## The density, formation energy, volume per atom and Fermi velocity of crystals that contain palladium

For 11 crystals that contain palladium, the density, formation energy, volume per atom and Fermi velocity were calculated with PBEsol using the unnamed code, and the results are given in the following table.

\begin{tabular}{lrrrrr}
\hline
crystal & structure & density (g/cm³) & formation energy (eV/atom) & volume per atom (Å³) & mean Fermi velocity (×10⁵ m/s) \\
\hline
NiCuPdSn & Pmmm & 10.328 & -0.2566 & 14.0 & 5.860 \\
InPd & R-3m & 10.357 & -0.3958 & 17.7 & 8.369 \\
PdIr3 & Cu3Au type & 20.032 & 0.1812 & 14.2 & 3.708 \\
PdSe & rock salt & 8.773 & -0.2311 & 17.5 & 9.507 \\
PdPtSi & half-Heusler & 12.043 & -0.7242 & 15.1 & 6.402 \\
InPd2Sb & P-6m2 & 9.429 & -0.4603 & 19.8 & 7.319 \\
Ag3Pd & Cu3Au type & 11.122 & -0.0486 & 16.1 & 8.874 \\
TiPd & P2\_1/m & 8.484 & -0.5723 & 15.1 & 2.990 \\
PdRuSi2 & P4/mmm & 8.378 & -0.4802 & 13.1 & 5.284 \\
CuPdO2 & R-3m & 7.678 & -0.4707 & 10.9 & 3.029 \\
InFeAgPd & F-43m & 10.048 & 0.0234 & 15.9 & 4.112 \\
\hline
\end{tabular}

- The Fermi velocity and the volume per atom generally rose together: a higher Fermi velocity mostly went with a larger volume per atom.
- One exception was PdRuSi2, whose Fermi velocity of 5.284 ×10⁵ m/s was higher than the 2.990 ×10⁵ m/s of TiPd, while its volume per atom, 13.1 Å³, was smaller than that of TiPd, 15.1 Å³.
- Another such case was found for NiCuPdSn and InFeAgPd. Of the two, NiCuPdSn had the higher Fermi velocity, at 5.860 ×10⁵ m/s compared with 4.112 ×10⁵ m/s for InFeAgPd, but its volume per atom was smaller, at 14.0 Å³ against 15.9 Å³.